# Mean nearest-neighbour distance, density of states near the Fermi level and work function of films that contain nickel

Using CP2K and LDA, the mean nearest-neighbour distance, density of states near the Fermi level and work function were calculated for 11 films that contain nickel, as listed in the table below.

```
crystal         crystal structure                     film  mean nearest-neighbour distance (Å)  DOS within 0.2 eV of the Fermi level (states/eV per atom)  work function (eV)
Ni2Cu3(001)                  C2/m                    7.9 Å                               2.3799                                                       1.09                4.84
NiCuSb2(11-20)              P-3m1                   14.2 Å                               2.5092                                                       0.44                4.79
Ni3Sb2As4(111)                  –  10 Å, Sb at the surface                               2.4766                                                       0.60                4.55
Ni3Sn(10-10)             P6_3/mmc                    9.1 Å                               2.4431                                                       1.01                4.65
NiSi2(111)               fluorite                    6.3 Å                               2.2851                                                       0.43                4.59
Ni3Si2Ge(100)                   –   8 Å, Ge at the surface                               2.2700                                                       0.59                4.68
Ni3Sn2Bi2(001)               C2/m                    5.2 Å                               2.5071                                                       0.65                4.32
MgNi(110)               CsCl type                    8.5 Å                               2.5134                                                       0.50                3.76
TlNi2S2(101)               I4/mmm                    7.1 Å                               2.2763                                                       0.96                4.94
NiAs2(111)                      –  10 Å, As at the surface                               2.4462                                                       0.39                4.80
La2Ni2I(11-20)              P-6m2                    6.1 Å                               2.7287                                                       1.02                3.33
```

The density of states near the Fermi level ranges from 0.39 states/eV per atom for NiAs2(111) up to 1.09 states/eV per atom for Ni2Cu3(001). Knowing the work function of a crystal in this table tells you little about its density of states near the Fermi level. Take Ni3Sn(10-10) and Ni3Si2Ge(100): their work function hardly differs (4.65 eV versus 4.68 eV), yet their density of states near the Fermi level is 1.01 states/eV per atom and 0.59 states/eV per atom.